Crystals that contain chromium: longitudinal speed of sound, net spin moment per atom, transverse speed of sound and Young's modulus

The table lists the longitudinal speed of sound, net spin moment per atom, transverse speed of sound and Young's modulus of 7 crystals that contain chromium, all calculated with PBEsol in the unnamed code.

```
crystal,structure,longitudinal speed of sound (km/s),net moment per atom (μB),transverse speed of sound (km/s),Young's modulus (GPa)
NbCrN2,Imma,8.0,0.56,4.27,355
MgCr2O4,I4_1/amd,7.6,0.00,3.66,163
TaCrC2,P4/mmm,7.1,0.49,4.22,467
LiCr3O8,Pnnm,5.6,0.25,3.52,101
Cr2Pd5Pt,I4/mmm,5.2,0.63,2.75,241
Cr2CdSe4,spinel,4.4,0.86,2.11,69
CrReO4,P-43m,4.1,0.79,1.52,41
```

On the whole, the net spin moment per atom is smaller where the longitudinal speed of sound is higher. A departure from this is found for NbCrN2 and LiCr3O8. Although the longitudinal speed of sound of NbCrN2 is higher (8.0 km/s versus 5.6 km/s), its net spin moment per atom is larger (0.56 μB versus 0.25 μB). The 3 crystals that contain oxygen have a mean net spin moment per atom of 0.35 μB, the remainder one of 0.64 μB.